**Crystals of space group Pmm2 that contain antimony: formation energy, band gap and mean nearest-neighbour distance**

Recorded below are the formation energy, band gap and mean nearest-neighbour distance of 6 crystals of space group Pmm2 that contain antimony. Every value was calculated with r2SCAN using the unnamed plane-wave code.

```
crystal     formation energy (eV/atom)  band gap (eV)  mean nearest-neighbour distance (Å)
NiCuAg4Sb2                      0.1399          0.000                                 2.79
In2SbAs                        -0.2944          0.000                                 2.72
Al2GaInSb4                     -0.2444          0.773                                 2.68
Ga2InAuSb4                     -0.1037          0.000                                 2.68
Al2SbAs                        -0.4155          1.306                                 2.55
B2SbAs                          0.1651          0.787                                 2.16
```

The mean nearest-neighbour distance and the band gap broadly run against each other: crystals whose mean nearest-neighbour distance is larger mostly have a smaller band gap. Al2SbAs and B2SbAs do not fit the pattern. With 2.55 Å, Al2SbAs has a larger mean nearest-neighbour distance than B2SbAs with 2.16 Å, yet the band gap of Al2SbAs (1.306 eV) is larger than that of B2SbAs (0.787 eV).